# Films with (010) faces that contain phosphorus: mean nearest-neighbour distance and density of states near the Fermi level

The table holds 8 films with (010) faces that contain phosphorus. It lists their mean nearest-neighbour distance and density of states near the Fermi level. VASP 6.6.1 was used to compute these with PBEsol.

```
crystal         crystal structure                     film  mean nearest-neighbour distance (Å)  DOS within 0.2 eV of the Fermi level (states/eV per atom)
TaNbAsP(010)                 Imm2                   10.2 Å                                2.512                                                      0.561
Ta2AsP(010)                  Imm2                    6.8 Å                                2.502                                                      0.524
ZrRuP(010)                   Pnma                    5.8 Å                                2.450                                                      0.666
RuWP2(010)                 Pmn2_1                    5.8 Å                                2.390                                                      0.530
NiSi2SbP2(010)                  –  11 Å, Sb at the surface                                2.317                                                      0.432
NiSi2AsP2(010)                  –  11 Å, As at the surface                                2.272                                                      0.431
MoP2(010)                  Cmc2_1                   22.3 Å                                2.265                                                      0.218
Co2P(010)                    Pnma                    3.5 Å                                2.162                                                      1.754
```

There is no clear trend of the mean nearest-neighbour distance with the density of states near the Fermi level in this table. The density of states near the Fermi level ranges from 0.218 states/eV per atom to 1.754 states/eV per atom. The low end is MoP2(010). The high end is Co2P(010).